## Zinc-doped crystals that contain copper: calculated density of states near the Fermi level, distance to the site's neighbours and change in volume per atom

This table gives the density of states near the Fermi level, distance to the site's neighbours and change in volume per atom of 8 zinc-doped crystals that contain copper, as obtained from PBEsol calculations carried out in VASP.

\begin{tabular}{lrrrrr}
\hline
crystal & crystal structure & defect & DOS within 0.4 eV of the Fermi level (states/eV per atom) & mean distance to neighbours (Å) & change in volume (\%) \\
\hline
Cu2Sb & P4/nmm & Zn-doped, cell of 24 atoms & 0.29 & 2.718 & 1.289 \\
SrCuP & P6\_3/mmc & Zn-doped, cell of 24 atoms & 0.24 & 2.375 & 0.605 \\
LaCuSi & P6\_3/mmc & Zn-doped, cell of 24 atoms & 0.71 & 2.522 & 0.581 \\
CuAg & R-3m & Zn-doped, cell of 32 atoms & 0.30 & 2.743 & 0.452 \\
Al4CuIr & I422 & Zn-doped, cell of 24 atoms & 0.41 & 2.949 & -0.109 \\
Al2Cu & antifluorite & Zn-doped, cell of 24 atoms & 0.28 & 2.498 & -0.185 \\
CuAuSn2 & R3 & Zn-doped, cell of 24 atoms & 0.35 & 2.737 & -0.575 \\
InCu3O2 & R-3m & Zn-doped, cell of 24 atoms & 0.17 & 1.983 & -4.232 \\
\hline
\end{tabular}

In most cases, a higher density of states near the Fermi level goes together with a larger distance to the site's neighbours. A comparison of Zn-doped LaCuSi with Zn-doped CuAg runs against this tendency: Zn-doped LaCuSi has a higher density of states near the Fermi level (0.71 states/eV per atom against 0.30 states/eV per atom), and yet its distance to the site's neighbours, 2.522 Å, is smaller than the 2.743 Å of Zn-doped CuAg. The distance to the site's neighbours is largest for Zn-doped Al4CuIr (2.949 Å) and smallest for Zn-doped InCu3O2 (1.983 Å).